# Net spin moment per atom and volume per atom of crystals of four elements

The table holds 11 crystals of four elements. It lists their net spin moment per atom and volume per atom. VASP 6.6.1 was used to compute these with PBE+U. Unlike the other values, the mean atomic mass is not computed. It comes from the formula alone.

```json
[
  {"crystal": "MnFe3SiO7", "structure": "P6_3", "net moment per atom (μB)": 0.000, "mean atomic mass (u)": 30, "volume per atom (Å³)": 11.26},
  {"crystal": "Mg2Zn2CoO5", "structure": "R-3m", "net moment per atom (μB)": 0.300, "mean atomic mass (u)": 32, "volume per atom (Å³)": 9.89},
  {"crystal": "Sr3MnNiO6", "structure": "C2/c", "net moment per atom (μB)": 0.455, "mean atomic mass (u)": 43, "volume per atom (Å³)": 13.49},
  {"crystal": "AlFe3B6O15", "structure": "R3", "net moment per atom (μB)": 0.200, "mean atomic mass (u)": 20, "volume per atom (Å³)": 11.19},
  {"crystal": "CaVSnO5", "structure": "C2/c", "net moment per atom (μB)": 0.125, "mean atomic mass (u)": 36, "volume per atom (Å³)": 13.76},
  {"crystal": "NbMn2FeO6", "structure": "R3", "net moment per atom (μB)": 0.500, "mean atomic mass (u)": 35, "volume per atom (Å³)": 11.59},
  {"crystal": "Ca4GdSiGe2", "structure": "I4/mcm", "net moment per atom (μB)": 0.000, "mean atomic mass (u)": 61, "volume per atom (Å³)": 27.06},
  {"crystal": "VFe2CoO6", "structure": "P-1", "net moment per atom (μB)": 0.000, "mean atomic mass (u)": 32, "volume per atom (Å³)": 10.19},
  {"crystal": "BaMnCuF6", "structure": "P-31c", "net moment per atom (μB)": 0.444, "mean atomic mass (u)": 41, "volume per atom (Å³)": 16.52},
  {"crystal": "VZnAgF6", "structure": "P-31c", "net moment per atom (μB)": 0.222, "mean atomic mass (u)": 38, "volume per atom (Å³)": 13.24},
  {"crystal": "CsKCoF5", "structure": "Cmcm", "net moment per atom (μB)": 0.000, "mean atomic mass (u)": 41, "volume per atom (Å³)": 19.90}
]
```

The net spin moment per atom and the volume per atom seem unrelated in this set. 4 crystals contain manganese. Their mean net spin moment per atom is 0.350 μB. The mean for the others is 0.121 μB. Not all of these crystals are known to be makeable. Calculations like these cannot decide that. Some exist only on paper.